Crystals that contain manganese: computed mean nearest-neighbour distance, maximum atomic spin moment and minimum direct gap

The mean nearest-neighbour distance, maximum atomic spin moment and minimum direct gap of 17 crystals that contain manganese, calculated at the PBE level with VASP 6.6.1, are listed in the table.

```
crystal            mean nearest-neighbour distance (Å)  max. spin moment of an atom (μB)  minimum direct gap (eV)
MnF2 (P4_2/mnm)                                 2.1181                              4.54                     2.32
MnCO3 (R-3c)                                    1.4812                              4.50                     2.44
HfMnO3 (R-3)                                    2.0614                              4.44                     2.42
ZrMnO3 (R-3)                                    2.0692                              4.43                     2.21
ZrTiMn2O6 (R3)                                  2.0038                              4.42                     1.61
HfMn2SnO6 (R3)                                  2.0713                              4.39                     1.15
ZrMn2SnO6 (R3)                                  2.0767                              4.38                     1.24
MnGa2O4 (spinel)                                2.0327                              4.37                     0.90
MnAl2O4 (spinel)                                1.9531                              4.36                     2.33
CsMnI3 (P6_3/mmc)                               3.1623                              4.33                     1.86
TiMnO3 (R-3)                                    1.9337                              4.31                     1.45
MnRh2O4 (spinel)                                2.0586                              4.27                     0.73
Mn2SbCl (P-6m2)                                 2.7751                              4.00                     0.48
Mn2PI (R-3m)                                    2.5965                              3.73                     0.77
SrMn2O4 (Fddd)                                  1.9777                              3.48                     1.79
MgMn2O4 (Cmcm)                                  1.9465                              3.46                     0.36
CaMnO3 (I4/mcm)                                 2.0020                              2.54                     0.58
```

As a general tendency, crystals whose minimum direct gap is larger also have a larger maximum atomic spin moment. An exception is provided by SrMn2O4 and MnGa2O4: SrMn2O4 has the larger minimum direct gap (1.79 eV against 0.90 eV), yet its maximum atomic spin moment is smaller (3.48 μB against 4.37 μB). For the series TiMnO3 1.45 eV, ZrMnO3 2.21 eV, HfMnO3 2.42 eV, obtained by moving one element down its group, each step is accompanied by an increase in minimum direct gap. The minimum direct gaps range from 0.36 eV for MgMn2O4 to 2.44 eV for MnCO3.

It should be kept in mind that such calculations do not show whether every one of these crystals can be made. Some of them exist only on paper.